# The static permittivity, lattice parameter a and minimum optical phonon frequency of crystals of space group P6_3mc from calculation

Calculated values of static permittivity, lattice parameter a and minimum optical phonon frequency for 6 crystals of space group P6_3mc are collected in the table. All calculations used PBE+D3(BJ) and were run in Quantum ESPRESSO 7.5.

\begin{tabular}{lrrr}
\hline
crystal & static relative permittivity & a (Å) & min. optical phonon at Γ (cm⁻¹) \\
\hline
CdCl2 & 7 & 3.855 & 24.3 \\
BiTeF & 31 & 4.151 & 10.5 \\
LaTeCl & 13 & 4.754 & 44.3 \\
CdI2 & 11 & 4.247 & 16.6 \\
SnS2 & 16 & 3.669 & 28.8 \\
CdBr2 & 8 & 3.997 & 20.3 \\
\hline
\end{tabular}

Across the table, the static permittivity varies without evident dependence on the minimum optical phonon frequency.